This table holds calculated values of the defect formation energy and maximum gap near the Fermi level for 18 point defects in crystals that contain strontium, obtained with PBEsol in GPAW.

```json
[
  {"crystal": "SrTiO3", "crystal structure": "I4/mcm", "defect": "O vacancy (4-fold site), cell of 39 atoms", "defect formation energy (eV)": 5.311, "max. gap near the Fermi level (eV)": 2.148},
  {"crystal": "BaSrZrGeO6", "crystal structure": "F-43m", "defect": "Sr-on-Ba antisite, cell of 40 atoms", "defect formation energy (eV)": -0.241, "max. gap near the Fermi level (eV)": 4.061},
  {"crystal": "SrBi2Te4", "crystal structure": "–", "defect": "Te vacancy (3-fold site), sheet, cell of 27 atoms", "defect formation energy (eV)": 1.700, "max. gap near the Fermi level (eV)": 0.616},
  {"crystal": "NaSrAs", "crystal structure": "P-62m", "defect": "As vacancy (next to 6 Na and 3 Sr), cell of 26 atoms", "defect formation energy (eV)": 3.330, "max. gap near the Fermi level (eV)": 0.560},
  {"crystal": "Sr2Si", "crystal structure": "Pnma", "defect": "H interstitial, cell of 25 atoms", "defect formation energy (eV)": 0.250, "max. gap near the Fermi level (eV)": 0.487},
  {"crystal": "Sr2H2BrCl", "crystal structure": "P4mm", "defect": "Br-on-Cl antisite, cell of 24 atoms", "defect formation energy (eV)": 0.380, "max. gap near the Fermi level (eV)": 3.555},
  {"crystal": "Ba3SrMo4O16", "crystal structure": "P1", "defect": "O vacancy (site 2 of 16), cell of 23 atoms", "defect formation energy (eV)": 5.149, "max. gap near the Fermi level (eV)": 2.581},
  {"crystal": "SrLiTiH6", "crystal structure": "F-43m", "defect": "Sr vacancy, cell of 35 atoms", "defect formation energy (eV)": 0.820, "max. gap near the Fermi level (eV)": 1.405},
  {"crystal": "SrSe2", "crystal structure": "I4/mcm", "defect": "Sr vacancy, cell of 23 atoms", "defect formation energy (eV)": 0.959, "max. gap near the Fermi level (eV)": 0.563},
  {"crystal": "SrCaF4", "crystal structure": "R-3m", "defect": "F interstitial, cell of 25 atoms", "defect formation energy (eV)": 0.801, "max. gap near the Fermi level (eV)": 6.550},
  {"crystal": "BaSrMgTeO6", "crystal structure": "F-43m", "defect": "Mg vacancy, cell of 39 atoms", "defect formation energy (eV)": 8.257, "max. gap near the Fermi level (eV)": 2.715},
  {"crystal": "Sr2TiSnO6", "crystal structure": "I4/m", "defect": "O vacancy (6-fold site), cell of 29 atoms", "defect formation energy (eV)": 4.579, "max. gap near the Fermi level (eV)": 1.670},
  {"crystal": "SrCaTi2O6", "crystal structure": "I-42m", "defect": "Sr-on-Ca antisite, cell of 40 atoms", "defect formation energy (eV)": -0.073, "max. gap near the Fermi level (eV)": 2.210},
  {"crystal": "LiSrH3", "crystal structure": "cubic perovskite", "defect": "Li vacancy, cell of 39 atoms", "defect formation energy (eV)": 2.968, "max. gap near the Fermi level (eV)": 1.559},
  {"crystal": "SrZn2P2", "crystal structure": "P-3m1", "defect": "Zn vacancy, cell of 29 atoms", "defect formation energy (eV)": 2.462, "max. gap near the Fermi level (eV)": 0.664},
  {"crystal": "Sr3CaHF7", "crystal structure": "Amm2", "defect": "Ca interstitial, cell of 25 atoms", "defect formation energy (eV)": 3.551, "max. gap near the Fermi level (eV)": 4.173},
  {"crystal": "BaSrPI", "crystal structure": "R3m", "defect": "I interstitial, cell of 29 atoms", "defect formation energy (eV)": -0.029, "max. gap near the Fermi level (eV)": 0.657},
  {"crystal": "BaSrCl4", "crystal structure": "P4/mmm", "defect": "Cl interstitial, cell of 25 atoms", "defect formation energy (eV)": 0.989, "max. gap near the Fermi level (eV)": 4.779}
]
```

We find no clear connection between the defect formation energy and the maximum gap near the Fermi level of these crystals. Each defect is neutral, and its energy counts the atoms it adds or removes against the pure elements.